We ran PBE+U in VASP on 10 crystals of space group I4/mcm. What came out is the band gap on the k-point mesh and net spin moment per atom you see in the table. Gaps under 0.1 eV are given as zero.

```
crystal	gap on the k-point mesh (eV)	net moment per atom (μB)
Gd3Ag4Ge	0.00	2.771
GdNi4Pb2	0.00	1.030
GdNi9Sn4	0.00	0.531
GdNi9Ge4	0.00	0.519
GdNi9Si4	0.00	0.515
EuCu9Si4	0.00	0.504
EuCo9Si4	0.00	0.145
YV2F11	1.92	0.143
CrPb3O4F	1.33	0.000
EuTl4Te3	0.48	0.000
```

Now compare the net spin moment per atom with the band gap on the k-point mesh. A larger net spin moment per atom mostly comes with a smaller band gap on the k-point mesh. Here's an exception. The net spin moment per atom of YV2F11, 0.143 μB, is larger than the 0.000 μB of EuTl4Te3. Even so, the band gap on the k-point mesh of YV2F11 is larger: 1.92 eV, where EuTl4Te3 has 0.48 eV. EuCo9Si4 and YV2F11 have nearly equal net spin moments per atom, 0.145 μB and 0.143 μB. Their band gaps on the k-point mesh differ clearly, 0.00 eV and 1.92 eV.